The mean nearest-neighbour distance, lattice parameter b and band gap of crystals of space group Pm that contain nitrogen

Here we have 8 crystals of space group Pm that contain nitrogen. For each one the table gives the mean nearest-neighbour distance, lattice parameter b and band gap. These are calculated values, from PBE+D3(BJ) runs in VASP 6.6.1.

```json
[
  {"crystal": "AlB7As2N6", "mean nearest-neighbour distance (Å)": 1.61, "b (Å)": 2.56, "band gap (eV)": 0.00},
  {"crystal": "AlB7P2N6", "mean nearest-neighbour distance (Å)": 1.59, "b (Å)": 2.56, "band gap (eV)": 0.00},
  {"crystal": "AlB7Sb2N6", "mean nearest-neighbour distance (Å)": 1.63, "b (Å)": 2.60, "band gap (eV)": 0.00},
  {"crystal": "AlInSbN", "mean nearest-neighbour distance (Å)": 2.20, "b (Å)": 3.21, "band gap (eV)": 0.00},
  {"crystal": "NbAlBr2N2", "mean nearest-neighbour distance (Å)": 2.19, "b (Å)": 3.26, "band gap (eV)": 1.04},
  {"crystal": "Hf2Ti2BrN4Cl3", "mean nearest-neighbour distance (Å)": 2.20, "b (Å)": 3.39, "band gap (eV)": 1.10},
  {"crystal": "HfTiBrN2Cl", "mean nearest-neighbour distance (Å)": 2.21, "b (Å)": 3.42, "band gap (eV)": 1.11},
  {"crystal": "Hf2Ti2Br3N4Cl", "mean nearest-neighbour distance (Å)": 2.22, "b (Å)": 3.44, "band gap (eV)": 1.12}
]
```

The lattice parameter b and the band gap tend to rise together in this table. A crystal with a larger lattice parameter b will most often have a larger band gap. A few may break the pattern. Split the table in two. The 4 crystals that contain bromine have a mean band gap of 1.09 eV. The others have a mean of 0.00 eV.

With PBE+D3(BJ), calculated band gaps usually come out below the measured ones.